Overview of the calculated maximum zone-centre phonon frequency without LO shift and density of crystals of space group P3m1

For 9 crystals of space group P3m1, the maximum zone-centre phonon frequency without LO shift and density were calculated with PET-MAD-S 1.6 using UPET 0.3.1, and the results are given in the table. The column of mean atomic masses is given by the formula of each crystal rather than by the calculations.

```
crystal	max. phonon at Γ, no LO shift (cm⁻¹)	density (g/cm³)	mean atomic mass (u)
BaAlGeH	1313.5	4.591	59.5
HfSi2SnC2	794.7	6.945	62.9
Ga3InN4	716.8	6.368	47.5
NbVN2	625.4	6.037	43.0
GaBSb2	543.9	5.811	81.0
MgZn2Hg3S6	383.7	5.647	79.1
AlGa2As3	366.9	4.739	65.2
Cd2PbSeS2	286.0	5.386	95.9
Hg4Pb2Te3S3	249.2	6.908	141.3
```

In most cases, the mean atomic mass is lower where the maximum zone-centre phonon frequency without LO shift is higher. An exception to this tendency is provided by BaAlGeH and NbVN2: BaAlGeH has the higher maximum zone-centre phonon frequency without LO shift of the two (1313.5 cm⁻¹ against 625.4 cm⁻¹), yet its mean atomic mass (59.5 u) is higher than that of NbVN2 (43.0 u). When the table is divided into the 3 crystals that contain sulfur and the others, mean maximum zone-centre phonon frequencies without LO shift of 306.3 cm⁻¹ and 726.9 cm⁻¹ are found, respectively. The highest maximum zone-centre phonon frequency without LO shift in the table is found for BaAlGeH (1313.5 cm⁻¹), and the lowest maximum zone-centre phonon frequency without LO shift for Hg4Pb2Te3S3 (249.2 cm⁻¹).